The 16 crystals that contain silicon in this table are compared by formation energy, mean nearest-neighbour distance and density. The calculations used r2SCAN and were run in VASP.

```
crystal      structure  formation energy (eV/atom)  mean nearest-neighbour distance (Å)  density (g/cm³)
Si7Ge2SnC2          Cm                       0.290                                 2.12             3.79
Si11Sn              Cm                       0.153                                 2.36             2.58
Si2Ge7Sn           R3m                       0.051                                 2.45             4.85
SiGe5             Imm2                       0.007                                 2.42             4.86
La2Zn6SiPb3      P-6m2                      -0.057                                 2.82             8.09
Ta4V6SiPb        P-3m1                      -0.112                                 2.61            11.27
CdAg2SiTe4        Aem2                      -0.147                                 2.65             5.65
Ta2W2Si7Ge        Imm2                      -0.284                                 2.64             9.77
TiVSi2            Immm                      -0.417                                 2.53             4.72
Ta2NbSi6          C222                      -0.478                                 2.57             7.95
Hf2Ti5IrSi8         Pm                      -0.714                                 2.50             6.95
Hf3Co2Si3         Cmcm                      -0.828                                 2.43            10.28
Cs2SiCl6         Fm-3m                      -1.793                                 2.55             3.11
Si2GeSnO8           C2                      -2.317                                 1.66             3.44
ScNbSiGeO8       I-4m2                      -2.863                                 1.75             4.68
KAlSiO4           P31c                      -3.068                                 1.83             2.60
```

Sorted by density, the crystals fall roughly into the same order by mean nearest-neighbour distance. A higher density usually comes with a larger mean nearest-neighbour distance. The tendency does not hold for SiGe5 and Cs2SiCl6. The density of SiGe5, 4.86 g/cm³, is higher than that of Cs2SiCl6, 3.11 g/cm³, but its mean nearest-neighbour distance, 2.42 Å, is smaller than the 2.55 Å of Cs2SiCl6. In the same way, the mean nearest-neighbour distance of Hf3Co2Si3 (2.43 Å) is smaller than that of CdAg2SiTe4 (2.65 Å), even though Hf3Co2Si3 has the higher density of the two (10.28 g/cm³ and 5.65 g/cm³ respectively). Among the 3 crystals that contain tantalum, the density averages 9.66 g/cm³, and among the others it averages 5.05 g/cm³.